Worked example on films with (010) faces: electron affinity, ionisation energy and minimum direct gap

For this exercise, the electron affinity, ionisation energy and minimum direct gap of 12 films with (010) faces were calculated with PBE, using GPAW 26.7.0, and collected in the table below.

| crystal | crystal structure | film | electron affinity (eV) | ionisation energy (eV) | minimum direct gap (eV) |
|---|---|---|---|---|---|
| HfSnO4(010) | Pnc2 | 9.8 Å | 5.29 | 7.6 | 2.312 |
| ZrHf3O8(010) | Immm | 6.9 Å | 3.58 | 7.5 | 3.872 |
| BaCa2F6(010) | Immm | 5.8 Å | 1.99 | 7.0 | 5.153 |
| HfSiO4(010) | Cmmm | 16.4 Å | 5.63 | 7.0 | 1.371 |
| Zn3Be3Se2S4(010) | Cm | 11.2 Å | 3.27 | 6.1 | 2.925 |
| Zn2CdSe2S(010) | Cm | 6.1 Å | 3.94 | 5.8 | 1.821 |
| Mg2CdHgTe4(010) | Cm | 4.7 Å | 3.34 | 5.6 | 2.216 |
| Al2GaAsP2(010) | Imm2 | 5.9 Å | 4.94 | 5.3 | 0.783 |
| Ti2SiTe6(010) | C2/m | 3.6 Å | 4.72 | 5.2 | 0.494 |
| Ge5Te4S(010) | Cm | 6.2 Å | 4.27 | 5.0 | 0.699 |
| Ga2Te3(010) | Cc | 12.9 Å | 4.30 | 4.9 | 0.982 |
| Ga2InSb3(010) | Imm2 | 20.2 Å | 4.22 | 4.5 | 0.261 |

- Reading down the column, we found the largest minimum direct gap for BaCa2F6(010) (5.153 eV) and the smallest minimum direct gap for Ga2InSb3(010) (0.261 eV).
- The table showed a tendency for the minimum direct gap to be larger in crystals whose ionisation energy was higher.
- This did not hold for HfSnO4(010) and BaCa2F6(010). Although the ionisation energy was higher for HfSnO4(010) (7.6 eV) than for BaCa2F6(010) (7.0 eV), the minimum direct gap of HfSnO4(010) (2.312 eV) was smaller than that of BaCa2F6(010) (5.153 eV).
- Averaged over the 3 crystals that contain gallium, the minimum direct gap was 0.675 eV. The remaining crystals averaged 2.318 eV.